The table below lists shear modulus, Debye temperature and mean nearest-neighbour distance for 10 crystals of space group P4/mmm. All values were calculated with r2SCAN in VASP.

\begin{tabular}{lrrr}
\hline
crystal & shear modulus (GPa) & elastic Debye temperature (K) & mean nearest-neighbour distance (Å) \\
\hline
MgCd & 11 & 175.70 & 3.03 \\
Pb2SeS & 31 & 217.77 & 3.04 \\
GeSnTe2 & 35 & 251.98 & 3.09 \\
Ga2CoIr & 64 & 323.86 & 2.57 \\
HfTaSi2 & 66 & 333.73 & 2.61 \\
Li6BiAs & 29 & 340.86 & 2.75 \\
NiPt & 101 & 354.70 & 2.58 \\
NiIr & 141 & 416.81 & 2.58 \\
WS2O & 67 & 431.08 & 2.12 \\
TiSF2 & 56 & 569.67 & 2.04 \\
\hline
\end{tabular}

Crystals with a larger mean nearest-neighbour distance mostly have a lower Debye temperature. Compare GeSnTe2 and MgCd. Mean nearest-neighbour distance: 3.09 Å and 3.03 Å. Debye temperature: 251.98 K and 175.70 K. So GeSnTe2 has the larger mean nearest-neighbour distance but the higher Debye temperature. The same kind of exception occurs for Li6BiAs and Ga2CoIr. Li6BiAs has the larger mean nearest-neighbour distance, 2.75 Å compared with 2.57 Å. Its Debye temperature, however, is higher, 340.86 K compared with 323.86 K. GeSnTe2 has the largest mean nearest-neighbour distance in the table, at 3.09 Å. TiSF2 has the smallest, at 2.04 Å.